**Calculated effective hole mass, volume per atom, minimum direct gap and density of crystals that contain silver**

Calculated values of the effective hole mass, volume per atom, minimum direct gap and density are presented for 15 crystals that contain silver. The calculations were carried out with SIESTA at the PBEsol level.

| crystal | hole mass (mₑ) | volume per atom (Å³) | minimum direct gap (eV) | density (g/cm³) |
|---|---|---|---|---|
| Rb2TaAgS4 (Fddd) | 1.413 | 28.761 | 2.524 | 4.24 |
| Li2AgCl3 (Immm) | 1.323 | 18.246 | 3.628 | 3.46 |
| VAg3O4 (C2/c) | 1.130 | 13.882 | 1.085 | 6.56 |
| Li2AgF3 (I4/mmm) | 1.112 | 11.655 | 2.535 | 4.24 |
| CdAg2SiS4 (I-42m) | 0.882 | 21.835 | 1.202 | 4.61 |
| Mg2GaAgS4 (Pmn2_1) | 0.862 | 22.217 | 2.178 | 3.31 |
| LaAgSe2 (P2_12_12_1) | 0.741 | 26.219 | 1.551 | 6.41 |
| ScAgSe2 (P2_12_12_1) | 0.528 | 21.318 | 0.648 | 6.05 |
| TaAg3Te2Se2 (Cmm2) | 0.484 | 30.631 | 1.761 | 6.22 |
| YAgSe2 (P2_12_12_1) | 0.482 | 23.623 | 1.019 | 6.23 |
| Cs2AgBiCl6 (Fm-3m) | 0.398 | 30.779 | 2.688 | 4.29 |
| Rb2AgBiCl6 (Fm-3m) | 0.388 | 30.390 | 2.693 | 3.83 |
| K2AgSbBr6 (Fm-3m) | 0.301 | 33.707 | 1.877 | 3.88 |
| YAgTeS (R3m) | 0.239 | 23.782 | 1.598 | 6.22 |
| GaAgHg2S4 (Pmn2_1) | 0.166 | 23.622 | 0.374 | 6.21 |

The minimum direct gap is largest for Li2AgCl3, at 3.628 eV, and smallest for GaAgHg2S4, at 0.374 eV. On the whole, the data show an inverse tendency, with a lower density mostly found alongside a larger minimum direct gap. LaAgSe2 and ScAgSe2 run counter to this tendency. The minimum direct gap of LaAgSe2 (1.551 eV) exceeds that of ScAgSe2 (0.648 eV), whereas the density of LaAgSe2 (6.41 g/cm³) is higher than that of ScAgSe2 (6.05 g/cm³).